# Calculated mean nearest-neighbour distance and minimum optical phonon frequency for crystals of space group P3m1

Below you'll find mean nearest-neighbour distance and minimum optical phonon frequency of 12 crystals of space group P3m1, as calculated with PET-MAD-S 1.6 in UPET. Keep in mind that the mean atomic mass is simply worked out from the formula.

```
crystal     mean nearest-neighbour distance (Å)  min. optical phonon at Γ (cm⁻¹)  mean atomic mass (u)
ScAl2Ga3N6                                1.931                            68.17                 32.68
AlGa4InN6                                 1.946                            64.18                 42.06
HfSi2SnC2                                 2.108                            17.95                 62.90
GaIn5SbN5                                 2.157                            17.82                 69.63
Al2GaSb2N                                 2.307                            32.59                 63.54
AlB2Sb3                                   2.352                            39.00                 68.98
Si5Ge6Sn                                  2.424                            38.64                 57.91
MgCdS2                                    2.477                            64.83                 50.21
ScAl2BSb4                                 2.549                            19.91                 74.60
Al3In3Sb5N                                2.579                          -209.78                 87.35
Zn5PbTe5Se                                2.642                           -27.12                104.26
HgGeBi2                                   2.794                            25.12                172.79
```

There is a tendency for mean atomic mass and minimum optical phonon frequency to move in opposite directions: where the mean atomic mass is higher, the minimum optical phonon frequency is usually lower. HgGeBi2 goes against this: its mean atomic mass is higher than that of GaIn5SbN5 (172.79 u against 69.63 u), yet its minimum optical phonon frequency is higher, 25.12 cm⁻¹ against 17.82 cm⁻¹. Another case that goes against the trend is AlB2Sb3 versus HfSi2SnC2. AlB2Sb3 has the higher mean atomic mass (68.98 u against 62.90 u), yet its minimum optical phonon frequency of 39.00 cm⁻¹ is higher than the 17.95 cm⁻¹ of HfSi2SnC2. Averaged over the 3 crystals that contain indium, the minimum optical phonon frequency is -42.59 cm⁻¹, compared with 31.01 cm⁻¹ for the rest.

One thing to check in the table is the sign of the phonon frequencies. A negative frequency here is really an imaginary one, which indicates that the structure is not stable in this form. Whether every crystal here can be made is not something these calculations show. Some are known only on paper.